Calculations with SevenNet-0+D3(BJ) in SevenNet yield the change in volume per atom and distance to the site's neighbours for 9 zinc-doped crystals. These values make up the table.

\begin{tabular}{lrrrr}
\hline
crystal & crystal structure & defect & change in volume (\%) & mean distance to neighbours (Å) \\
\hline
Al5GaAs6 & P3m1 & Zn-doped, cell of 36 atoms & 0.17 & 2.4671 \\
AlGa5P6 & P3m1 & Zn-doped, cell of 36 atoms & 0.21 & 2.3586 \\
Cs2CuAuO2 & C2/m & Zn-doped, cell of 36 atoms & 1.41 & 1.8212 \\
Cs3P2Cl9 & P-3m1 & Zn-doped, cell of 28 atoms & -0.11 & 2.1917 \\
GaAgSe2 & I-42d & Zn-doped, cell of 40 atoms & -0.16 & 2.4449 \\
GaInS2 & R3m & Zn-doped, cell of 28 atoms & -1.32 & 2.3668 \\
Al2CdS4 & I-4 & Zn-doped, cell of 35 atoms & 0.00 & 2.3333 \\
Al3GaO6 & R3 & Zn-doped, cell of 40 atoms & 1.98 & 2.0927 \\
CdCl2 & R-3m & Zn-doped, cell of 36 atoms & -1.15 & 2.4949 \\
\hline
\end{tabular}

Among these crystals, Zn-doped CdCl2 reaches the largest distance to the site's neighbours. The crystal with the smallest distance to the site's neighbours is Zn-doped Cs2CuAuO2. On the whole, the crystals with the larger distance to the site's neighbours are those with the smaller change in volume per atom. Compare Zn-doped Al5GaAs6 with Zn-doped Cs3P2Cl9. The distance to the site's neighbours is 2.4671 Å for Zn-doped Al5GaAs6 and 2.1917 Å for Zn-doped Cs3P2Cl9. The change in volume per atom, however, is 0.17 % for Zn-doped Al5GaAs6 and −0.11 % for Zn-doped Cs3P2Cl9, so it is larger for Zn-doped Al5GaAs6.